Here are 10 crystals of space group Imm2 with their density, formation energy and mean nearest-neighbour distance. These values come from optB88-vdW calculations run in CP2K. Only the mean atomic mass is not a result of the calculations, since it is just the formula weight divided by the number of atoms.

| crystal | mean atomic mass (u) | density (g/cm³) | formation energy (eV/atom) | mean nearest-neighbour distance (Å) |
|---|---|---|---|---|
| AlGa4Sb5 | 91.47 | 4.97 | −0.1890 | 2.704 |
| TiReMo2S8 | 56.87 | 5.18 | −1.1358 | 2.409 |
| Ba3SrBiSb | 138.39 | 5.21 | −0.9038 | 3.584 |
| Cd5Hg2Te6Se | 129.13 | 5.99 | −0.4238 | 2.825 |
| Zn5Hg2Te6Se | 112.33 | 6.04 | −0.4472 | 2.665 |
| Ti2NbCN2 | 38.11 | 6.16 | −1.4658 | 2.133 |
| PtGe3Se2S2 | 79.38 | 6.37 | −0.2457 | 2.578 |
| Zr3WTe8 | 123.19 | 6.63 | −0.5753 | 2.877 |
| Zr2NbCN2 | 52.56 | 7.23 | −1.4788 | 2.263 |
| Hf2NbCN2 | 81.65 | 11.63 | −1.5653 | 2.239 |

In this set, Ba3SrBiSb has the largest mean nearest-neighbour distance, 3.584 Å, and Ti2NbCN2 the smallest, 2.133 Å. Mean nearest-neighbour distance and mean atomic mass broadly move in the same direction in this set: a larger mean nearest-neighbour distance tends to come with a higher mean atomic mass.

For TiReMo2S8 and Hf2NbCN2, the mean nearest-neighbour distance is 2.409 Å and 2.239 Å, and the mean atomic mass is 56.87 u and 81.65 u. Here the crystal with the larger mean nearest-neighbour distance has the lower mean atomic mass, against the tendency. The series Ti2NbCN2 2.133 Å, Zr2NbCN2 2.263 Å, Hf2NbCN2 2.239 Å swaps a single element for the next one down its group, but the mean nearest-neighbour distance neither rises nor falls all the way.